Data: minimum direct gap and ionisation energy of 8 films that contain sulfur, each value calculated in CP2K 2026.2 with PBE+D3(BJ). The crystal structures had been relaxed with PBEsol beforehand.

| crystal | crystal structure | film | minimum direct gap (eV) | ionisation energy (eV) |
|---|---|---|---|---|
| CuSbS2(100) | Pnma | 15.0 Å | 0.60 | 5.018 |
| CdPbS2(10-10) | R-3m | 3.5 Å | 0.89 | 4.273 |
| GaCu2BS4(100) | I-4 | 7.6 Å | 1.20 | 5.336 |
| AlGaS3(010) | Cm | 7.2 Å | 1.39 | 5.380 |
| AgBi2S3Br(010) | P2_1/m | 4.0 Å | 1.50 | 5.481 |
| Cd5TeSeS3(11-20) | R3m | 6.4 Å | 1.64 | 5.503 |
| MgS(110) | rock salt | 7.3 Å | 1.66 | 5.432 |
| Cd2HgSeS2(11-20) | P3m1 | 4.2 Å | 1.82 | 5.721 |

The largest minimum direct gap belongs to Cd2HgSeS2(11-20) (1.82 eV), the smallest minimum direct gap to CuSbS2(100) (0.60 eV). In most cases, a crystal whose minimum direct gap is larger also has a higher ionisation energy. CdPbS2(10-10) and CuSbS2(100) run against this tendency. CdPbS2(10-10) has the larger minimum direct gap, 0.89 eV against 0.60 eV, but its ionisation energy, 4.273 eV, is lower than the 5.018 eV of CuSbS2(100).